For 12 crystals that contain oxygen I ran OFR2 calculations in VASP. The table gives the resulting volume per atom, band gap and density. Unlike the other columns, the mean atomic mass needs no calculation. The formula gives it.

| crystal | structure | volume per atom (Å³) | band gap (eV) | mean atomic mass (u) | density (g/cm³) |
|---|---|---|---|---|---|
| CoPtO2 | R-3m | 10.15 | 0.00 | 71.50 | 11.7 |
| GaAgO2 | P6_3/mmc | 11.93 | 0.75 | 52.40 | 7.3 |
| AlGaAg2O4 | P-6m2 | 11.44 | 1.05 | 47.06 | 6.8 |
| Ba3CaRu2O9 | P-3m1 | 13.57 | 0.00 | 53.21 | 6.5 |
| ZnCdO2 | P-6m2 | 13.57 | 0.00 | 52.45 | 6.4 |
| ZnO | P6_3/mmc | 11.35 | 0.93 | 40.69 | 6.0 |
| ZrTi2O | Cmmm | 14.60 | 0.00 | 50.74 | 5.8 |
| Ti3NO2 | P-3m1 | 9.58 | 0.00 | 31.60 | 5.5 |
| Ge2N2O | Cmc2_1 | 13.77 | 2.74 | 37.85 | 4.6 |
| SrO2 | Cmcm | 17.07 | 2.47 | 39.87 | 3.9 |
| CaO | rock salt | 13.60 | 3.76 | 28.04 | 3.4 |
| SnSiO4 | Pmma | 22.19 | 2.43 | 35.13 | 2.6 |

The volume per atom is largest for SnSiO4, with 22.19 Å³, and smallest for Ti3NO2, with 9.58 Å³. Crystals with a larger volume per atom mostly have a lower density. GaAgO2 and Ti3NO2 go against this. GaAgO2 has the larger volume per atom (11.93 Å³ against 9.58 Å³), yet its density is higher: 7.3 g/cm³ against 5.5 g/cm³. For GaAgO2 the atoms average 52.40 u, for Ti3NO2 only 31.60 u. This outweighs the larger volume per atom of GaAgO2, so GaAgO2 ends up denser, as density is mean atomic mass over volume per atom. The tendency fails likewise for Ba3CaRu2O9 and ZnO. Of the two, Ba3CaRu2O9 has the larger volume per atom (13.57 Å³ versus 11.35 Å³), but its density is higher, at 6.5 g/cm³ versus 6.0 g/cm³. The larger volume per atom of Ba3CaRu2O9 does not make it the less dense of the two. The mean atomic mass is 53.21 u for Ba3CaRu2O9 and 40.69 u for ZnO, and this heavier mass is what makes Ba3CaRu2O9 denser.